The following table holds 17 point defects in crystals that contain fluorine together with their maximum atomic spin moment and distance to the site's neighbours, all calculated by me with PBEsol in Quantum ESPRESSO 7.5.

\begin{tabular}{lrrrr}
\hline
crystal & crystal structure & defect & max. spin moment of an atom (μB) & mean distance to neighbours (Å) \\
\hline
AlTlF4 & P4/mmm & 3.12\% O & 0.514 & 1.87 \\
CrF3 & R-3c & Co-doped, cell of 32 atoms & 2.365 & 1.87 \\
Li2CrF6 & P4\_2/mnm & Fe-doped, cell of 36 atoms & 3.307 & 1.87 \\
AlF3 & ReO3 type & 11.1\% Zn & 0.188 & 1.93 \\
MgF2 & rutile & 25\% O, −2.4\% biaxial strain in the (001) plane & 0.762 & 2.01 \\
Cs2InAgF6 & Fm-3m & 16.7\% O & 0.401 & 2.02 \\
LiF & I4/mmm & 6.25\% O, −1.6\% biaxial strain in the (001) plane & 0.730 & 2.03 \\
Cs2MgZnF6 & Fm-3m & Li-doped, cell of 40 atoms & 0.062 & 2.23 \\
MgCdF4 & Cmmm & 25\% O, +1.5\% biaxial strain in the (010) plane & 0.812 & 2.24 \\
Rb2MgF4 & I4/mmm & Au-doped, cell of 35 atoms & 0.513 & 2.24 \\
CsMnF3 & cubic perovskite & Cu-doped, cell of 30 atoms & 4.055 & 2.26 \\
PbF2 & Immm & 12.5\% O, +1.6\% biaxial strain in the (110) plane & 0.382 & 2.44 \\
SrF2 & fluorite & O-doped, cell of 24 atoms & 0.841 & 2.51 \\
SrCa3F8 & Pm-3m & 12.5\% O & 0.826 & 2.62 \\
KCr2TlF6 & Fm-3m & Cd-doped, cell of 40 atoms & 3.106 & 3.03 \\
TlPF6 & R-3m & Cd-doped, −1\% biaxial strain in the (0001) plane, cell of 32 atoms & 0.499 & 3.03 \\
K9Te3H2F & P-3m1 & Cl-doped, cell of 30 atoms & 0.021 & 3.59 \\
\hline
\end{tabular}

In this table I find no clear relation between the distance to the site's neighbours and the maximum atomic spin moment. Split into two groups, the table gives a mean maximum atomic spin moment of 2.926 μB for the 3 crystals that contain chromium and 0.758 μB for all others.